Calculated formation energy, volume per atom and density of crystals of three elements

Below are 10 crystals of three elements. Their formation energy, volume per atom and density were calculated using LDA as implemented in Quantum ESPRESSO. The mean atomic mass is not a calculated result but follows from the formula.

```
crystal          structure  mean atomic mass (u)  formation energy (eV/atom)  volume per atom (Å³)  density (g/cm³)
Au3PtIr2              P4mm                195.07                      0.0758                 15.33            21.12
Pt4Te3S              I-42m                149.40                     −0.1177                 23.63            10.50
Al2GaSb3              P3m1                 81.49                     −0.1417                 28.19             4.80
Sb4Te3S3              C2/m                 96.60                     −0.1984                 26.86             5.97
GaInPt4              P-6m2                160.81                     −0.3964                 15.36            17.39
HfPd2Si2            I4/mmm                 89.50                     −0.7724                 15.07             9.86
Sc3Au2Pt             P-3m1                120.65                     −0.9800                 17.76            11.28
Hf3CN                  R-3                112.30                     −1.2553                 13.67            13.64
RbLiS               P4/nmm                 41.49                     −1.3494                 21.58             3.19
TaPbO3    cubic perovskite                 87.23                     −2.3795                 12.89            11.24
```

Of these crystals, Au3PtIr2 has the highest density, at 21.12 g/cm³, whilst RbLiS has the lowest density, at 3.19 g/cm³. Crystals with a higher density tend to have a higher mean atomic mass as well. One exception is Hf3CN, whose density of 13.64 g/cm³ is higher than the 10.50 g/cm³ of Pt4Te3S, whilst its mean atomic mass, 112.30 u, is lower than 149.40 u. More room per atom explains it: Pt4Te3S has 23.63 Å³ and Hf3CN only 13.67 Å³, so Pt4Te3S is less dense in spite of its heavier atoms. The mean density is 15.07 g/cm³ for the 4 crystals that contain platinum and 8.12 g/cm³ for the others.